## Computed net spin moment per atom and mean nearest-neighbour distance of films that contain nickel

All values in the following table come from r2SCAN calculations in the unnamed plane-wave code and give the net spin moment per atom and mean nearest-neighbour distance of 9 films that contain nickel.

| crystal | crystal structure | film | net moment per atom (μB) | mean nearest-neighbour distance (Å) |
|---|---|---|---|---|
| MnAl2Ni(110) | P4/mmm | 9.9 Å | 0.8 | 2.47 |
| MnNi3(311) | Cu3Au type | 4.2 Å | 1.6 | 2.34 |
| Ni4PdPt2(11-20) | R3m | 5.3 Å | 0.7 | 2.46 |
| Y4CrNi3(001) | – | 11 Å, Cr at the surface | 0.5 | 2.69 |
| FeNi3(311) | Cu3Au type | 4.2 Å | 1.3 | 2.34 |
| NiMoO4(110) | Cmcm | 4.7 Å | 0.3 | 1.83 |
| MnNiF6(11-20) | R-3 | 9.9 Å | 0.6 | 1.81 |
| Ni2Cu7(10-10) | P-31m | 3.7 Å | 0.1 | 2.39 |
| Mg4NiO5(100) | C2/m | 12.8 Å | 0.2 | 2.01 |

Knowing the net spin moment per atom of a crystal here does not tell you much about its mean nearest-neighbour distance, since the two are not related in any obvious way. The 3 crystals that contain manganese have a mean net spin moment per atom of 1.0 μB, while the others average 0.5 μB.